The table lists band gap and electron affinity for 11 films that contain oxygen. We compute every value with PBEsol, running VASP.

| crystal | crystal structure | film | band gap (eV) | electron affinity (eV) |
|---|---|---|---|---|
| SiGeO4(001) | P-42_1m | 16.7 Å | 1.011 | 5.33 |
| ScAlGa2O6(100) | – | 12 Å, Sc at the surface | 3.442 | 3.10 |
| Ta2O5(110) | Cmmm | 3.7 Å | 2.845 | 3.96 |
| MgZnO2(11-20) | R-3m | 6.0 Å | 1.068 | 3.83 |
| ZrTiO4(100) | Pmma | 5.8 Å | 2.189 | 4.26 |
| ZnCdO2(010) | Cm | 5.1 Å | 1.081 | 4.79 |
| LiInO2(110) | I4_1/amd | 9.2 Å | 1.624 | 3.86 |
| HfO2(001) | P4_2/mnm | 8.0 Å | 3.244 | 1.99 |
| Mg5ZnO6(100) | C2/m | 6.3 Å | 3.013 | 2.05 |
| ZrO2(100) | P4_2/nmc | 5.4 Å | 2.554 | 2.18 |
| In2SiSnO7(010) | Cm | 13.3 Å | 1.978 | 5.00 |

The table shows a clear tendency. Crystals whose electron affinity is larger mostly have a band gap that is smaller. One exception shows up with ZrTiO4(100) and MgZnO2(11-20): ZrTiO4(100) has the larger electron affinity (4.26 eV against 3.83 eV), and still its band gap is larger, 2.189 eV against 1.068 eV.

We also see it for ScAlGa2O6(100) compared with Mg5ZnO6(100): ScAlGa2O6(100) has the larger electron affinity, 3.10 eV to 2.05 eV, while its band gap of 3.442 eV is larger than the 3.013 eV we get for Mg5ZnO6(100). If we scan the band gap column, ScAlGa2O6(100) comes out on top and SiGeO4(001) ends up at the bottom.